Below are 7 crystals of space group I4mm that contain germanium. Their lattice parameter c, density, density of states near the Fermi level and volume per atom were computed at the LDA level with GPAW.

| crystal | c (Å) | density (g/cm³) | DOS within 0.2 eV of the Fermi level (states/eV per atom) | volume per atom (Å³) |
|---|---|---|---|---|
| WSiGe | 7.96 | 11.3 | 0.16 | 13.88 |
| LaIrGe3 | 9.97 | 9.5 | 0.29 | 19.14 |
| SrPtGe3 | 9.97 | 8.4 | 0.32 | 19.73 |
| LaRhGe3 | 9.95 | 8.0 | 0.31 | 18.97 |
| MoSiGe | 7.96 | 7.9 | 0.13 | 13.80 |
| LaFeGe3 | 9.80 | 7.7 | 0.48 | 17.86 |
| VSiGe | 7.91 | 6.4 | 0.41 | 13.13 |

We now average the lattice parameter c over two groups. For the 3 crystals that contain silicon, the mean is 7.94 Å. For all others it is 9.92 Å. Next we compare the volume per atom with the lattice parameter c. Crystals with a larger volume per atom mostly have a larger lattice parameter c as well.